For 11 point defects in crystals that contain molybdenum, the maximum gap near the Fermi level, maximum shift of a host atom and outward shift of the neighbours were computed at the GFN1-xTB level with tblite. The table gives the results.

| crystal | crystal structure | defect | max. gap near the Fermi level (eV) | max. shift of a host atom (Å) | mean outward shift of neighbours (Å) |
|---|---|---|---|---|---|
| WMo3Se8 | P-6m2 | W-on-Mo antisite (site 1 of 2), cell of 36 atoms | 1.0 | 0.039 | −0.039 |
| W3MoS8 | Imm2 | S vacancy (site 2 of 4), cell of 23 atoms | 0.3 | 0.075 | −0.060 |
| MoS2 | P6_3/mmc | S vacancy, +1.5% biaxial strain in the (0001) plane, cell of 23 atoms | 0.6 | 0.151 | −0.091 |
| W4MoSe5S5 | Cm | Se-on-S antisite (site 4 of 5), cell of 30 atoms | 1.4 | 0.037 | 0.003 |
| WMoS4 | – | Mo-on-W antisite, sheet, cell of 36 atoms | 1.6 | 0.035 | 0.032 |
| W3MoSe6S2 | Pm | Mo-on-W antisite (site 2 of 3), cell of 24 atoms | 1.3 | 0.031 | 0.027 |
| WMoSe4 | P-6m2 | Mo-on-W antisite, +0.75% biaxial strain in the (0001) plane, cell of 24 atoms | 1.1 | 0.030 | 0.030 |
| W2Mo2SeS7 | Pm | W-on-Mo antisite (next to 6 S), cell of 24 atoms | 1.4 | 0.029 | −0.028 |
| WMoSeS3 | P3m1 | S vacancy (site 2 of 3), cell of 23 atoms | 0.6 | 0.153 | −0.093 |
| WMoSe2S2 | P3m1 | W-on-Mo antisite, cell of 24 atoms | 1.2 | 0.039 | −0.035 |
| MoSeS | – | S vacancy, sheet, cell of 35 atoms | 0.9 | 0.220 | −0.099 |

The outward shift of the neighbours and the maximum shift of a host atom tend to move in opposite directions. Where the outward shift of the neighbours is larger, the maximum shift of a host atom is mostly smaller. Compare the Mo-on-W antisite in WMoS4 and the W-on-Mo antisite in W2Mo2SeS7: the outward shift of the neighbours is 0.032 Å for the Mo-on-W antisite in WMoS4 and −0.028 Å for the W-on-Mo antisite in W2Mo2SeS7, while the maximum shift of a host atom is 0.035 Å and 0.029 Å. Against the tendency, the maximum shift of a host atom of the Mo-on-W antisite in WMoS4 is larger. No crystal in the table exceeds the outward shift of the neighbours of the Mo-on-W antisite in WMoS4, and none falls below that of the S vacancy in MoSeS.